# Basal-plane Drude plasma energy, elastic constant C11 and shear modulus of crystals that contain nickel, calculated values

For 13 crystals that contain nickel, the basal-plane Drude plasma energy, elastic constant C11 and shear modulus given below were calculated at the r2SCAN level using the unnamed code.

| crystal | structure | basal-plane Drude plasma energy (eV) | C11 (GPa) | shear modulus (GPa) |
|---|---|---|---|---|
| Al3CoNiRu | P4mm | 4.4 | 319.31 | 121 |
| NiW | P4/mmm | 6.9 | 525.10 | 107 |
| NiCuRu | P3m1 | 6.6 | 400.95 | 98 |
| Al2NiRh | P4/mmm | 5.6 | 274.63 | 90 |
| AlNiRh | P3m1 | 6.2 | 335.75 | 88 |
| AlNi | CsCl type | 7.3 | 229.92 | 83 |
| NiAgRu2 | P4/mmm | 7.1 | 330.45 | 80 |
| AlNiCu | P3m1 | 5.5 | 239.06 | 60 |
| NiSb | NiAs type | 6.6 | 198.28 | 58 |
| NiCu2Ag | P4/mmm | 5.8 | 196.69 | 50 |
| NiPdSn2 | P-3m1 | 7.8 | 158.17 | 43 |
| NiS | NiAs type | 3.8 | 188.98 | 16 |
| CoNiSn2 | P4/mmm | 5.0 | 170.56 | 16 |

The highest basal-plane Drude plasma energy in the table belongs to NiPdSn2 (7.8 eV). The lowest belongs to NiS (3.8 eV). Within this set, the elastic constant C11 shows no consistent dependence on the basal-plane Drude plasma energy.